The table that follows gathers 9 films that contain titanium together with their work function and density of states near the Fermi level. The values are not measured but calculated, with PBEsol as implemented in SIESTA 5.4.2. I did not relax the structures with the method used for the properties but beforehand, with PBE.

| crystal | crystal structure | film | work function (eV) | DOS within 0.2 eV of the Fermi level (states/eV per atom) |
|---|---|---|---|---|
| TiNiSi(100) | Pnma | 9.2 Å | 4.6 | 0.687 |
| TiWC2(10-10) | R-3m | 4.4 Å | 4.3 | 0.435 |
| TiNbC2(10-10) | R-3m | 5.4 Å | 3.9 | 0.592 |
| Ti3CN2(10-10) | P-3m1 | 10.5 Å | 3.5 | 0.389 |
| TiSi(010) | Cmmm | 4.2 Å | 3.4 | 0.540 |
| ZrTi2N3(001) | Immm | 18.6 Å | 3.2 | 0.426 |
| TiAl(11-20) | WC type | 7.2 Å | 3.1 | 0.904 |
| TiN(110) | rock salt | 10.5 Å | 3.0 | 0.459 |
| HfTi4N5(001) | I4/m | 8.7 Å | 2.6 | 0.448 |

The density of states near the Fermi level ranges from 0.389 states/eV per atom for Ti3CN2(10-10) to 0.904 states/eV per atom for TiAl(11-20). I have looked for a pattern linking work function and density of states near the Fermi level in these data and found none that is clear.